Computed lattice parameter a and formation energy of crystals of space group P-6m2 that contain carbon

Calculations with PBEsol in ABINIT 10.8.3 were carried out for 11 crystals of space group P-6m2 that contain carbon. The table lists the resulting lattice parameter a and formation energy.

```
crystal  a (Å)  formation energy (eV/atom)
NbAlC2    3.09                       0.087
WMoC2     2.90                      -0.242
ZrAlWC    3.13                      -0.398
ZrWC2     3.04                      -0.471
TiAlWC    3.00                      -0.502
Ti2CN     3.52                      -1.274
Mo2SiC    2.96                      -0.175
Zr2CN     3.22                      -1.330
Hf2CN     3.17                      -1.357
HfAlWC    3.11                      -0.413
Nb2SiC    3.00                      -0.383
```

A larger lattice parameter a mostly went together with a lower formation energy. The trend did not hold for ZrAlWC compared with TiAlWC. Although ZrAlWC had the larger lattice parameter a (3.13 Å versus 3.00 Å), its formation energy (-0.398 eV/atom) was higher than that of TiAlWC (-0.502 eV/atom). Comparing NbAlC2 with Nb2SiC gave one more exception. For NbAlC2, the lattice parameter a was larger (3.09 Å as opposed to 3.00 Å), whereas the formation energy was higher (0.087 eV/atom as opposed to -0.383 eV/atom). Ti2CN came out with the largest lattice parameter a, 3.52 Å. At the other end, WMoC2 gave 2.90 Å.